Calculated volume per atom, transverse speed of sound and bulk modulus of crystals that contain silicon

Each row gives the calculated volume per atom, transverse speed of sound and bulk modulus of one of 7 crystals that contain silicon (GFN1-xTB, tblite).

```
crystal      structure  volume per atom (Å³)  transverse speed of sound (km/s)  bulk modulus (GPa)
Si10GeSn5           P2                  24.4                              2.58                65.5
Si2Ge3Sn          Imm2                  24.6                              2.75                74.8
Si7Ge4Sn3           Cm                  24.5                              2.86                75.1
Si3Sn             Cmcm                  24.2                              2.98                79.8
SiGe       zinc blende                  23.1                              3.30                76.3
HfSi5N8             Pm                  12.0                              3.58               163.0
Si7Sn             Amm2                  23.0                              3.72                80.0
```

At the extremes of bulk modulus stand HfSi5N8 with 163.0 GPa and Si10GeSn5 with 65.5 GPa. Broadly, transverse speed of sound and bulk modulus rise together, so a higher transverse speed of sound usually means a higher bulk modulus. Compare SiGe and Si3Sn: the transverse speed of sound is 3.30 km/s against 2.98 km/s, so higher for SiGe, but the bulk modulus of SiGe, 76.3 GPa, is lower than the 79.8 GPa of Si3Sn. Averaged over the 4 crystals that contain germanium, the bulk modulus is 72.9 GPa, against 107.6 GPa for the remainder.